The table lists the change in volume per atom and distance to the site's neighbours of 8 point defects in crystals that contain tin, as calculated with GFN1-xTB in tblite.

| crystal | crystal structure | defect | change in volume (%) | mean distance to neighbours (Å) |
|---|---|---|---|---|
| Ge5Sn3 | P3m1 | 8.33% In | −0.9 | 2.6953 |
| Ge3Sn | R3m | Sb-doped, +0.5% biaxial strain in the (0001) plane, cell of 28 atoms | 0.6 | 2.6765 |
| Si5Ge5SnC | Pm | Al-doped, cell of 24 atoms | 0.9 | 2.6014 |
| Ge5Sn7 | Pmm2 | 20% As | −1.0 | 2.5700 |
| Si5Sn3 | R3m | 5% P | −0.6 | 2.5364 |
| Si7Sn3 | I-4m2 | 16.7% Al | −3.8 | 2.5181 |
| Si4Sn | I-4m2 | 12.5% Co | −5.8 | 2.3058 |
| Si3Sn5 | P-43m | B-doped, cell of 32 atoms | −3.5 | 2.2703 |

The change in volume per atom mostly increases along with the distance to the site's neighbours. An exception is Ge5Sn3 with 8.33% In: its distance to the site's neighbours is larger than that of Al-doped Si5Ge5SnC (2.6953 Å against 2.6014 Å), yet its change in volume per atom is smaller (−0.9 % against 0.9 %).